The table lists lattice parameter c, lattice parameter b and density for 7 crystals of space group C222 that contain silver. All values were calculated with LDA in VASP 6.6.1.

| crystal | c (Å) | b (Å) | density (g/cm³) |
|---|---|---|---|
| AgAuSn8 | 6.48 | 11.67 | 8.574 |
| In2Ag5Au | 5.76 | 8.29 | 11.676 |
| Mg3Ag5 | 5.61 | 8.53 | 7.638 |
| Li2AgAu5 | 5.53 | 8.13 | 14.803 |
| Mg3CuAg4 | 5.52 | 8.46 | 7.380 |
| Mg3Cu2Ag3 | 5.45 | 8.40 | 7.092 |
| Mg3Cu3Ag2 | 5.41 | 8.07 | 6.770 |

The lattice parameter c and the density tend to rise together. One exception involves AgAuSn8 and Li2AgAu5. Of the two, AgAuSn8 has the larger lattice parameter c, 6.48 Å to 5.53 Å. Its density, at 8.574 g/cm³, is lower than the 14.803 g/cm³ of Li2AgAu5. The 3 crystals that contain gold have a mean density of 11.684 g/cm³. The others average 7.220 g/cm³. Volumes from LDA tend to be slightly smaller than measured ones. So the densities come out slightly too high.